**Platinum-doped crystals that contain iridium: change in volume per atom and distance to the site's neighbours**

MACE-MPA-0 calculations in MACE 0.3.16 give the change in volume per atom and distance to the site's neighbours of the 6 platinum-doped crystals that contain iridium listed here.

| crystal | crystal structure | defect | change in volume (%) | mean distance to neighbours (Å) |
|---|---|---|---|---|
| IrRu | Cm | Pt-doped, cell of 30 atoms | 0.32 | 2.7469 |
| TaIrSi | Pnma | Pt-doped, cell of 24 atoms | 0.11 | 2.4453 |
| Co3IrSi4 | R3 | Pt-doped, cell of 32 atoms | 0.47 | 2.6267 |
| Lu2AgIrBi2 | R3m | Pt-doped, cell of 24 atoms | -1.33 | 2.8841 |
| Nb3Ir | Pm-3n | Pt-doped, cell of 32 atoms | 0.13 | 2.9085 |
| IrSn2 | fluorite | Pt-doped, cell of 24 atoms | 0.79 | 2.8144 |

The distance to the site's neighbours is largest for Pt-doped Nb3Ir and smallest for Pt-doped TaIrSi, at 2.9085 Å and 2.4453 Å. No clear link between distance to the site's neighbours and change in volume per atom appears in these data.